The table below lists the elastic constant C12, elastic constant C44 and formation energy of 7 crystals of space group F-43m, calculated with MACE-MPA-0 in MACE 0.3.16.

```
crystal    C12 (GPa)  C44 (GPa)  formation energy (eV/atom)
TiAlCuRh         156         95                      -0.636
Ni2AuSn          152         38                       0.042
MgAl4CdO8        148        112                      -2.833
MgGa4CdO8        132         92                      -2.028
InNi2Ag          124         47                       0.113
MgIn4CdO8        102         64                      -1.807
CuRu2P2I2         55         16                      -0.173
```

In the table, InNi2Ag has the highest formation energy and MgAl4CdO8 the lowest, with values of 0.113 eV/atom and -2.833 eV/atom respectively. We can see a general tendency here: where the elastic constant C44 is higher, the formation energy is mostly lower.

The tendency does not hold for InNi2Ag and CuRu2P2I2. With a higher elastic constant C44 (47 GPa against 16 GPa), InNi2Ag still has a higher formation energy (0.113 eV/atom against -0.173 eV/atom). For the 3 crystals that contain cadmium, the mean formation energy is -2.223 eV/atom, and for all the others it is -0.164 eV/atom.

We should keep in mind that such calculations say nothing about whether every one of these crystals can be made. Some of them are known only on paper.